This table holds calculated mean nearest-neighbour distance and band gap for 6 single layers. The calculations used r2SCAN+SOC as implemented in VASP.

| crystal | mean nearest-neighbour distance (Å) | band gap (eV) |
|---|---|---|
| IrO2 | 2.024 | 0.00 |
| ZrHfSe10 | 2.544 | 0.16 |
| InSe | 2.651 | 1.93 |
| SnS2 | 2.572 | 1.97 |
| AlSe | 2.449 | 2.28 |
| GaSe | 2.452 | 2.42 |

For InSe the mean nearest-neighbour distance is 2.651 Å, the largest mean nearest-neighbour distance listed. For IrO2 it is 2.024 Å, the smallest mean nearest-neighbour distance listed. In this set, the mean nearest-neighbour distance is no guide to the band gap.